### Calculated outward shift of the neighbours, defect formation energy and maximum shift of a host atom for indium vacancies

Calculations with PET-OMat-S+D3(BJ) in UPET gave outward shift of the neighbours, defect formation energy and maximum shift of a host atom for 12 indium vacancies, as tabulated below.

```
crystal    crystal structure                                                                defect  mean outward shift of neighbours (Å)  defect formation energy (eV)  max. shift of a host atom (Å)
In2AsP                  P3m1                   In vacancy (next to 1 As and 3 P), cell of 35 atoms                                 -0.33                         3.658                          0.492
GaInTe2                P-6m2                                          In vacancy, cell of 31 atoms                                 -0.79                         1.872                          1.344
Sc4In3N7                R-3m                            In vacancy (site 2 of 2), cell of 41 atoms                                  0.14                         4.030                          0.143
InN              zinc blende                                          In vacancy, cell of 31 atoms                                  0.22                         6.460                          0.220
AlIn4As5                 R3m                            In vacancy (site 1 of 4), cell of 29 atoms                                 -0.38                         3.064                          0.508
YSc2InN4               I-4m2                                          In vacancy, cell of 31 atoms                                  0.10                         4.517                          0.115
Al2InSb3                Imm2                                          In vacancy, cell of 29 atoms                                 -0.48                         2.236                          0.637
In4Se3S                 P3m1                            In vacancy (site 2 of 4), cell of 31 atoms                                 -0.78                         2.268                          1.350
AlInCdO4                 R3m                                          In vacancy, cell of 27 atoms                                  0.19                         8.370                          0.245
Al3InP4                 P3m1                                          In vacancy, cell of 31 atoms                                 -0.38                         3.796                          0.455
AlGaIn2N4               P3m1                            In vacancy (site 1 of 2), cell of 31 atoms                                  0.10                         6.147                          0.163
Ga3InSe4                P3m1  In vacancy, −1% biaxial strain in the (0001) plane, cell of 31 atoms                                  0.09                         2.849                          1.395
```

Maximum shift of a host atom is largest for the In vacancy in Ga3InSe4 (1.395 Å) and smallest for the In vacancy in YSc2InN4 (0.115 Å). Defect formation energy generally runs against maximum shift of a host atom: crystals whose maximum shift of a host atom is larger mostly have a lower defect formation energy. The In vacancy in AlInCdO4 and the In vacancy in Sc4In3N7 do not fit this pattern. Maximum shift of a host atom is larger for the In vacancy in AlInCdO4 (0.245 Å against 0.143 Å), while its defect formation energy is higher (8.370 eV against 4.030 eV). Of the crystals, 4 contain nitrogen. Their maximum shift of a host atom averages 0.160 Å, against 0.803 Å for the remainder. The defects carry no charge. Atoms removed or added are exchanged with the pure elements.